Point defects in crystals that contain strontium: distance to the site's neighbours and change in volume per atom

Using MACE-MPA-0 in MACE, we calculated the distance to the site's neighbours and change in volume per atom of 17 point defects in crystals that contain strontium, and the results are listed below.

```
crystal     crystal structure                      defect  mean distance to neighbours (Å)  change in volume (%)
SrYPb6                  Fm-3m  Sn-doped, cell of 32 atoms                           3.4632                 -0.17
SrCuSb               P6_3/mmc                    12.5% Lu                           3.3163                 -3.16
Sr2TiO4                I4/mmm                    12.5% Se                           3.0967                 30.09
SrCl2                fluorite                    12.5% Se                           3.0939                  2.80
SrCu2O2              I4_1/amd  Ag-doped, cell of 30 atoms                           2.8295                 -0.26
SrMg2N2                  P4mm  Si-doped, cell of 40 atoms                           2.7124                  3.01
SrAl4                  I4/mmm                       5% Ge                           2.6614                 -0.46
SrCu2As2                P-3m1                     8.33% S                           2.5119                 -0.64
Sr4Sb2O                I4/mmm                       5% Bi                           2.4548                 -0.56
Sr2HfSnO6                C2/m                     4.17% F                           2.2514                  0.80
Ba2SrTi3O9               P3m1  Bi-doped, cell of 30 atoms                           2.1845                  5.65
BaSr3Cu2O6                 C2                    16.7% Li                           2.1095                 -0.05
Sr2VGaO6                Fm-3m   F-doped, cell of 40 atoms                           2.0943                  0.75
Sr2ZrSnO6                I4/m                     8.33% N                           2.0648                  0.56
SrHfO3                   Cmcm                     8.33% N                           2.0542                  0.25
SrSnO3       cubic perovskite  Ni-doped, cell of 40 atoms                           2.0517                 -0.47
SrMn2O4                I4_1/a  Ni-doped, cell of 28 atoms                           1.8813                 -0.74
```

In this table, change in volume per atom and distance to the site's neighbours show no clear relation to each other. Of all entries, Sn-doped SrYPb6 has the largest distance to the site's neighbours at 3.4632 Å, and Ni-doped SrMn2O4 has the smallest distance to the site's neighbours at 1.8813 Å. Splitting the table, the 11 entries that contain oxygen come out at a mean distance to the site's neighbours of 2.2793 Å, compared with 2.9598 Å for the remainder.